**Table: lattice parameter b, lattice parameter a and density of states at the Fermi level for crystals of space group Pmmm**

For 10 crystals of space group Pmmm I calculated the lattice parameter b, lattice parameter a and density of states at the Fermi level with PBEsol, using the unnamed code, and the following table sets out the results.

```
crystal,b (Å),a (Å),DOS at the Fermi level (states/eV per atom)
Co3Pt3Mo2,3.82,3.659,1.3
Co3Pd3Mo2,3.85,3.595,1.2
Co3Ni3Mo2,3.65,3.486,1.2
Co3Ni3W2,3.65,3.489,1.1
InFe3Ir4,4.30,3.048,1.1
InFe3Rh4,4.27,3.037,1.0
Fe2Co3Ni3,3.51,3.486,0.9
InFe3Cu4,3.76,3.655,0.8
Ta2SiGe,3.83,3.526,0.4
Zr2SiGe,3.92,3.817,0.4
```

A near match in lattice parameter a, 3.659 Å for Co3Pt3Mo2 and 3.655 Å for InFe3Cu4, does not carry over to the density of states at the Fermi level, which is 1.3 states/eV per atom and 0.8 states/eV per atom. A plot of density of states at the Fermi level against lattice parameter a for these crystals would show no clear trend.